The maximum atomic spin moment, degree of spin polarisation near the Fermi level and Fermi velocity of crystals that contain silver from calculation

I ran LDA calculations in FLEUR for 12 crystals that contain silver, and the table gives their maximum atomic spin moment, degree of spin polarisation near the Fermi level and Fermi velocity. Before these calculations, I relaxed the crystal structures with PBEsol.

| crystal | max. spin moment of an atom (μB) | degree of spin polarisation (%) | mean Fermi velocity (×10⁵ m/s) |
|---|---|---|---|
| MnAg2Sn (Heusler) | 3.72 | 36.04 | 6.4 |
| Al2CoAg (P4/mmm) | 0.31 | 2.89 | 4.5 |
| MnNiAgGe (F-43m) | 3.47 | 5.39 | 4.5 |
| Al2CoAg (P4mm) | 0.59 | 22.18 | 3.7 |
| MnFeAgGe (F-43m) | 3.06 | 19.60 | 3.5 |
| MnCoAgGe (F-43m) | 3.22 | 21.25 | 3.3 |
| NiAg (R-3m) | 0.27 | 42.57 | 3.2 |
| NiAg (P4/mmm) | 0.19 | 36.59 | 2.8 |
| CoAg (NiAs type) | 1.71 | 75.85 | 2.7 |
| CoAg3 (Imm2) | 1.59 | 66.76 | 2.7 |
| VAgSeO (Pmm2) | 1.32 | 32.86 | 2.5 |
| CoCuAg (Imm2) | 1.50 | 75.97 | 2.2 |

At the top of the Fermi velocity range is MnAg2Sn with 6.4 ×10⁵ m/s, and at the bottom is CoCuAg with 2.2 ×10⁵ m/s. Where the Fermi velocity is higher, the degree of spin polarisation near the Fermi level is mostly lower. An exception to this is MnAg2Sn. Its Fermi velocity (6.4 ×10⁵ m/s) is higher than that of MnFeAgGe (3.5 ×10⁵ m/s), yet its degree of spin polarisation near the Fermi level (36.04 %) is higher than the 19.60 % of MnFeAgGe. NiAg (R-3m) and VAgSeO likewise do not follow the tendency. With 3.2 ×10⁵ m/s against 2.5 ×10⁵ m/s, NiAg (R-3m) has the higher Fermi velocity, while its degree of spin polarisation near the Fermi level, 42.57 %, is higher than the 32.86 % of VAgSeO. Not all of these crystals are known to be makeable, and some exist only on paper. Calculations like these do not settle that.